Table of mean nearest-neighbour distance and density for crystals of space group C2/m that contain tin

For 14 crystals of space group C2/m that contain tin I ran PBE calculations in the unnamed code. The table shows the resulting mean nearest-neighbour distance and density. The mean atomic mass in the table is taken from the formula and is not a calculation result.

```
crystal     mean atomic mass (u)  mean nearest-neighbour distance (Å)  density (g/cm³)
SnPbTe2                    145.3                                3.227            7.059
Sn6As3I2Cl                 102.2                                3.026            5.559
Ti5SnC6                     35.8                                2.171            5.542
Ge2SnS3                     60.0                                2.681            4.549
AuPd3Sn4                   123.9                                2.762            9.636
Cd2Ni3Sn2                   91.2                                2.582            8.342
CdSn2O3                     66.3                                2.194            5.898
MgSnO3                      38.2                                2.023            5.152
Si2Sn                       58.3                                2.444            3.872
NaSn2As2                    82.1                                2.800            5.083
Ag3AuSn4                   124.4                                2.848            8.633
Na6ZnAlSn                   38.8                                2.970            2.250
SnO2                        50.2                                2.015            5.734
Ti5SnP6                     45.3                                2.508            4.527
```

The mean atomic mass and the mean nearest-neighbour distance follow each other fairly well: a higher mean atomic mass mostly means a larger mean nearest-neighbour distance, with some exceptions. One case that doesn't fit is Cd2Ni3Sn2 compared with Na6ZnAlSn. The mean atomic mass of Cd2Ni3Sn2 is 91.2 u and that of Na6ZnAlSn is 38.8 u, but the mean nearest-neighbour distance of Cd2Ni3Sn2 (2.582 Å) is smaller than the 2.970 Å of Na6ZnAlSn. I get the largest mean nearest-neighbour distance for SnPbTe2, 3.227 Å, and the smallest mean nearest-neighbour distance for SnO2, 2.015 Å.